The table lists the band gap, lattice parameter a and density of 6 crystals of space group P6_222, calculated with optB88-vdW in CP2K 2026.2. The mean atomic mass requires no calculation beyond the formula.

```
crystal  band gap (eV)  a (Å)  density (g/cm³)  mean atomic mass (u)
SiO2             6.299  5.072              2.4                  20.0
TiO2             3.336  5.730              2.2                  26.6
GeO2             2.988  5.379              3.5                  34.9
CrSi2            0.414  4.425              5.0                  36.1
NbGe2            0.000  5.071              7.8                  79.4
TaGe2            0.000  5.060             10.7                 108.7
```

The lattice parameter a ranges from 4.425 Å for CrSi2 to 5.730 Å for TiO2. The density tends to fall as the lattice parameter a rises. Compare GeO2 with SiO2: the lattice parameter a is 5.379 Å and 5.072 Å, so GeO2 has the larger lattice parameter a. The density of GeO2 (3.5 g/cm³) is nevertheless higher than that of SiO2 (2.4 g/cm³).